With PET-OMat-S in UPET, the transverse speed of sound, elastic constant C44, elastic constant C33 and Poisson's ratio were calculated for 12 crystals that contain tantalum, and the table collects the results. Whether every one of these crystals can be made is not settled by such calculations. Some exist only on paper.

| crystal | transverse speed of sound (km/s) | C44 (GPa) | C33 (GPa) | Poisson's ratio |
|---|---|---|---|---|
| NaLiTaNbS6 (R3) | 2.0 | 10.12 | 43 | 0.32 |
| Ta2Ag (CdI2 type) | 1.6 | 30.58 | 371 | 0.39 |
| TaWSi2C4 (P3m1) | 3.2 | 47.48 | 442 | 0.33 |
| TaGaSi (P3_212) | 3.0 | 66.26 | 355 | 0.25 |
| Ta6Al7 (R-3m) | 2.9 | 70.72 | 292 | 0.27 |
| TaVC2 (P3m1) | 2.6 | 72.35 | 249 | 0.36 |
| Ta2Mo3 (R-3m) | 2.6 | 103.70 | 316 | 0.33 |
| TaNi3 (I4/mmm) | 2.7 | 121.68 | 311 | 0.32 |
| Li2TaPO6 (R-3) | 4.6 | 152.22 | 325 | 0.22 |
| TaCo2Ru (P4/mmm) | 3.0 | 157.60 | 340 | 0.28 |
| TiTa2Co9 (P4/mmm) | 3.2 | 160.78 | 300 | 0.28 |
| TiTaMoP3 (P3m1) | 3.8 | 161.19 | 388 | 0.24 |

Where the transverse speed of sound is higher, the Poisson's ratio is mostly lower. The tendency does not hold for TaWSi2C4 and Ta6Al7: the transverse speed of sound of TaWSi2C4 is higher (3.2 km/s against 2.9 km/s), but its Poisson's ratio, 0.33, is higher than that of Ta6Al7, 0.27. Of the crystals listed, Li2TaPO6 has the highest transverse speed of sound, at 4.6 km/s, and Ta2Ag the lowest transverse speed of sound, at 1.6 km/s.